For 8 crystals of space group P3m1, the density, volume per atom, minimum optical phonon frequency and band gap below were calculated with revPBE in SIESTA.

```
crystal  density (g/cm³)  volume per atom (Å³)  min. optical phonon at Γ (cm⁻¹)  band gap (eV)
YAlN2               4.07                  14.7                              170           1.73
ZnSiN2              4.60                  11.0                              158           0.61
GaBSb2              5.43                  24.8                               52           0.00
MgSnAs2             4.05                  30.0                               55           0.00
MgSnP2              3.19                  26.7                               75           0.00
ZnSnN2              6.04                  14.6                               81           0.00
LiCrAsI             4.71                  23.0                               80           0.00
ZnGeN2              5.57                  12.4                              116           0.00
```

At 30.0 Å³, the volume per atom of MgSnAs2 is the largest. At 11.0 Å³, that of ZnSiN2 is the smallest. Where the minimum optical phonon frequency is higher, the volume per atom tends to be smaller.

Compare YAlN2 and ZnGeN2: YAlN2 has the higher minimum optical phonon frequency (170 cm⁻¹, 116 cm⁻¹), but the larger volume per atom (14.7 Å³, 12.4 Å³). For the 4 crystals that contain nitrogen, the mean volume per atom is 13.2 Å³. For the rest it is 26.1 Å³.